The maximum zone-centre phonon frequency without LO shift, longitudinal speed of sound and elastic constant C11 of 9 crystals of space group R-3m fill the table below. None of these numbers is measured. MACE 0.3.16 computes them all with MACE-MPA-0+D3(BJ).

```
crystal	max. phonon at Γ, no LO shift (cm⁻¹)	longitudinal speed of sound (km/s)	C11 (GPa)
NaTlSe2	167.35	3.066	63.06
Y2AlIn2N5	596.73	6.535	290.33
Pb4BiSb3O14	606.01	4.943	203.27
Y2AlGa2N5	639.82	7.068	324.06
MgGeN2	641.82	8.243	417.50
Sc4GaN5	651.30	9.173	433.65
Al2AsCNO	732.95	7.991	266.32
LuAl2CNO	742.76	7.372	380.92
HfSi5N8	952.17	10.108	591.59
```

No crystal here has a maximum zone-centre phonon frequency without LO shift above that of HfSi5N8, 952.17 cm⁻¹, and none falls below that of NaTlSe2, 167.35 cm⁻¹. Crystals with a higher longitudinal speed of sound mostly have a higher maximum zone-centre phonon frequency without LO shift as well. The trend does not hold for MgGeN2 and LuAl2CNO. The longitudinal speed of sound of MgGeN2 (8.243 km/s) exceeds that of LuAl2CNO (7.372 km/s), while the maximum zone-centre phonon frequency without LO shift of MgGeN2 (641.82 cm⁻¹) is lower than the 742.76 cm⁻¹ of LuAl2CNO. Calculations like these say nothing about whether each crystal can be made, and some of the crystals are purely theoretical.